## Table of maximum atomic spin moment and density of states near the Fermi level for crystals that contain lead

Listed below are 7 crystals that contain lead with their maximum atomic spin moment and density of states near the Fermi level, as calculated with LDA in FLEUR. Structural relaxation had been carried out earlier with a different method, PBE. These calculations gave no evidence on whether all the crystals can be made, and some are known only on paper.

| crystal | structure | max. spin moment of an atom (μB) | DOS within 0.2 eV of the Fermi level (states/eV per atom) |
|---|---|---|---|
| TiNbPb2O6 | P4/mmm | 0.00 | 0.3 |
| NbRuPb2O6 | I4/m | 0.36 | 0.5 |
| TiPbN2 | P-6m2 | 0.43 | 0.9 |
| YCoPb5 | P4/mmm | 0.52 | 0.7 |
| Mn2Al2GaPb | P4mm | 2.04 | 0.4 |
| Mn2CdFe4Pb | R-3m | 2.49 | 1.4 |
| NdSn2Pb | P4/mmm | 3.38 | 3.9 |

The highest density of states near the Fermi level was calculated for NdSn2Pb, at 3.9 states/eV per atom, and the lowest density of states near the Fermi level for TiNbPb2O6, at 0.3 states/eV per atom. A higher density of states near the Fermi level mostly went together with a larger maximum atomic spin moment. Not every crystal followed this tendency. TiPbN2, with a density of states near the Fermi level of 0.9 states/eV per atom, had a higher density of states near the Fermi level than Mn2Al2GaPb (0.4 states/eV per atom), yet its maximum atomic spin moment of 0.43 μB was smaller than the 2.04 μB of Mn2Al2GaPb.